## Crystals of space group Fm-3m: degree of spin polarisation near the Fermi level, density of states near the Fermi level and maximum atomic spin moment

Here we look at 16 crystals of space group Fm-3m. The table shows their degree of spin polarisation near the Fermi level, density of states near the Fermi level and maximum atomic spin moment. We calculated these values with PBEsol, using VASP 6.6.1. Before these calculations, the structures were relaxed. The method used for that step was PBE.

| crystal | degree of spin polarisation (%) | DOS within 0.2 eV of the Fermi level (states/eV per atom) | max. spin moment of an atom (μB) |
|---|---|---|---|
| Tl3RuF6 | 100 | 0.75 | 0.858 |
| La2TiFeO6 | 100 | 0.27 | 3.608 |
| FeNi6Pt | 70 | 1.20 | 3.010 |
| MnFeCo6 | 23 | 1.51 | 2.574 |
| MnFeNi6 | 39 | 0.78 | 3.275 |
| Ba2ZnOsO6 | 86 | 0.49 | 1.251 |
| MnFePt6 | 4 | 0.92 | 3.754 |
| KHf2TiO6 | 97 | 0.41 | 1.207 |
| La2CrFeO6 | 26 | 0.57 | 3.767 |
| Fe3Si | 16 | 0.75 | 2.523 |
| MnFePd6 | 22 | 0.85 | 3.879 |
| La2MnFeO6 | 98 | 0.26 | 3.398 |
| Y2AlFeO6 | 100 | 0.39 | 0.877 |
| Sr2ZrFeO6 | 100 | 0.36 | 1.685 |
| Ni3Pd | 69 | 1.65 | 0.676 |
| La2MnCoO6 | 69 | 0.50 | 2.877 |

The density of states near the Fermi level is highest for Ni3Pd. Its value is 1.65 states/eV per atom. The density of states near the Fermi level is lowest for La2MnFeO6. Its value is 0.26 states/eV per atom. There is a tendency in the table. Crystals with a higher degree of spin polarisation near the Fermi level generally show a lower density of states near the Fermi level. It holds for most crystals, but not necessarily for all.

The trend has exceptions, and Ni3Pd and Fe3Si are one example. Ni3Pd has a higher degree of spin polarisation near the Fermi level than Fe3Si (69 % versus 16 %). Still, the density of states near the Fermi level of Ni3Pd is higher (1.65 states/eV per atom versus 0.75 states/eV per atom). Look at FeNi6Pt and La2MnCoO6. They nearly share the same degree of spin polarisation near the Fermi level: 70 % against 69 %. But the density of states near the Fermi level of FeNi6Pt is 1.20 states/eV per atom, while that of La2MnCoO6 is 0.50 states/eV per atom. Consider MnFeNi6 0.78 states/eV per atom, MnFePd6 0.85 states/eV per atom, MnFePt6 0.92 states/eV per atom. From one crystal to the next, one element is replaced by the next heavier one in its group. Each time, the density of states near the Fermi level increases.